Volume per atom, shear modulus and formation energy of crystals that contain zirconium

Calculated volume per atom, shear modulus and formation energy are given for 13 crystals that contain zirconium. The calculations were done with PBEsol in the unnamed code.

```
crystal      structure  volume per atom (Å³)  shear modulus (GPa)  formation energy (eV/atom)
ZrHfC2          P4/mmm                 12.47               178.94                     -0.9677
Zr2AlC        P6_3/mmc                 17.01                96.92                     -0.7155
ZrMoN2          P4/mmm                 10.81               127.00                     -1.0706
Zr2HfN3          P-3m1                 11.67               164.66                     -1.9205
BaSrZrPdO6       F-43m                 13.14                94.61                     -2.4624
ZrHfSiGeO8         I-4                 10.04                98.20                     -2.9137
Zr3Al3NiCu2      P-62m                 15.96                76.30                     -0.5454
SrZrNi4P4         C2/m                 13.65                89.44                     -0.9200
Zr3TiNi4Ge4      P-43m                 16.00                86.91                     -0.8086
ZrHfSn2O6          R3m                 14.33                50.08                     -2.5414
ZrGeO4        I4_1/amd                 11.74                84.41                     -2.6165
Zr2TeSe           Amm2                 21.26                70.04                     -1.1393
Zr2Ta2ReW         C2/m                 18.63                77.99                     -0.2135
```

In most cases, a larger volume per atom goes with a lower shear modulus. Exceptions may occur. Zr2AlC is an exception. Its volume per atom is larger than that of ZrGeO4 (17.01 Å³ against 11.74 Å³). Yet its shear modulus, 96.92 GPa, is higher than that of ZrGeO4, 84.41 GPa. The tendency is likewise broken by ZrHfC2 and ZrHfSiGeO8. For ZrHfC2, a volume per atom of 12.47 Å³ is obtained. For ZrHfSiGeO8, 10.04 Å³ is obtained. So ZrHfC2 has the larger volume per atom. Its shear modulus of 178.94 GPa is still higher than that of ZrHfSiGeO8 (98.20 GPa). Compare Zr2HfN3 and ZrGeO4. Their volume per atom is close (11.67 Å³, 11.74 Å³). Their shear modulus clearly differs (164.66 GPa, 84.41 GPa).